This table covers 9 single layers and gives maximum atomic spin moment and work function for each. The values come from LDA calculations run in GPAW. The structures were relaxed beforehand with rev-vdW-DF2.

```
crystal    max. spin moment of an atom (μB)  work function (eV)
TiCl3                                   0.7               5.374
MnH2O2                                  4.4               1.998
FeCuCl4                                 3.6               6.208
CoAs2PCl2                               1.4               4.854
FeClO                                   3.1               6.222
CrTe2                                   2.4               5.282
CrPt3Se8                                2.5               5.538
TiCrCl6                                 2.9               5.432
FePS3                                   3.1               5.349
```

In this table the work function neither rises nor falls with the maximum atomic spin moment in any clear way. At the top for maximum atomic spin moment stands MnH2O2, with 4.4 μB. At the bottom stands TiCl3, with 0.7 μB.